### Films with (010) faces: density of states near the Fermi level and work function

Values of density of states near the Fermi level and work function for 7 films with (010) faces are given below. They were computed with VASP 6.6.1 using PBE.

```
crystal,crystal structure,film,DOS within 0.2 eV of the Fermi level (states/eV per atom),work function (eV)
TiNb3V2(010),–,"14 Å, Ti at the surface",1.5,4.6
NbMn(010),–,"11 Å, Mn at the surface",1.0,4.4
CoPdAs(010),Pnma,7.4 Å,0.7,4.6
CoMo2S4(010),C2/m,8.0 Å,0.6,4.9
SrGa2In2(010),Imm2,4.9 Å,0.6,3.8
W2MoSi3Ge3(010),Cm,9.3 Å,0.6,4.4
Ga3Pd7(010),C2/m,4.1 Å,0.5,4.7
```

The largest value of work function belongs to CoMo2S4(010) (4.9 eV), the smallest to SrGa2In2(010) (3.8 eV). Density of states near the Fermi level and work function show no clear relation in this table.